# Crystals of space group P3m1 and their calculated minimum optical phonon frequency, elastic constant C13 and elastic constant C33

In a series of SevenNet calculations with SevenNet-0, the minimum optical phonon frequency, elastic constant C13 and elastic constant C33 were determined for 11 crystals of space group P3m1, and the table summarizes the outcome.

| crystal | min. optical phonon at Γ (cm⁻¹) | C13 (GPa) | C33 (GPa) |
|---|---|---|---|
| Ge7Pb | 22.95 | 34 | 62 |
| Li6Ga5Cd | 26.27 | 24 | 59 |
| AlIn2Bi3 | 27.01 | 23 | 48 |
| GaIn2As2P | 41.24 | 32 | 86 |
| PdPtSbI | 42.05 | 91 | 116 |
| Al3GaSb2As2 | 43.51 | 35 | 102 |
| ZrHfSnS6 | 46.71 | 80 | 117 |
| HfCdN2 | 55.52 | 85 | 239 |
| ZnIn6GeN8 | 69.35 | 76 | 201 |
| Co2Ni2SiGe | 93.34 | 126 | 291 |
| BeNiO2 | 129.29 | 81 | 205 |

On the whole, the minimum optical phonon frequency is higher where the elastic constant C33 is higher, even if not every pair of crystals follows this pattern. An exception to the trend appears when Ge7Pb is compared with AlIn2Bi3. The elastic constant C33 of Ge7Pb, 62 GPa, is higher than that of AlIn2Bi3, 48 GPa, and still its minimum optical phonon frequency is lower, 22.95 cm⁻¹ against 27.01 cm⁻¹. At the upper end of the minimum optical phonon frequency values stands BeNiO2 with 129.29 cm⁻¹, and at the lower end stands Ge7Pb with 22.95 cm⁻¹. A close match in elastic constant C33 between ZnIn6GeN8 and BeNiO2, 201 GPa compared with 205 GPa, does not carry over to the minimum optical phonon frequency, which is 69.35 cm⁻¹ for the former and 129.29 cm⁻¹ for the latter.